**Calculated interlayer binding energy and band gap of sheets that contain sulfur**

In the table I have put together the interlayer binding energy and band gap of 12 sheets that contain sulfur. I calculated every value myself in VASP at the PBE+D3(BJ) level.

| crystal | form | binding energy of the two layers (J/m²) | band gap (eV) |
|---|---|---|---|
| TaS2 | turned 180°, S over S | 0.3841 | 0.0 |
| Pt2TeS | turned 180°, S over Pt | 0.8244 | 0.0 |
| MoS2 | turned 180°, S over a hollow | 0.4672 | 1.3 |
| VS2 | turned 180°, S over a hollow | 0.5793 | 0.0 |
| Ga2SeS | parallel, S over Se | 0.1958 | 1.8 |
| In2SeS | parallel, Se over S | 0.1816 | 1.3 |
| NbS2 | parallel, S over a deeper S | 0.5638 | 0.0 |
| HfTeS | parallel, S over S | 0.4137 | 0.0 |
| ZrSeS | turned 180°, S over Se | 0.2758 | 0.4 |
| TaTeS | turned 180°, S over S | 0.6146 | 0.0 |
| MoSeS | parallel, Se over a hollow | 0.5304 | 0.9 |
| GaSbSe2S | turned 180°, Se over S | 0.2283 | 0.5 |

Crystals with a higher interlayer binding energy mostly have a smaller band gap, though this is a tendency and not a strict rule. An example that breaks the pattern is MoS2 compared with ZrSeS. Its interlayer binding energy (0.4672 J/m²) is higher than that of ZrSeS (0.2758 J/m²), and still its band gap (1.3 eV) is larger than the 0.4 eV of ZrSeS.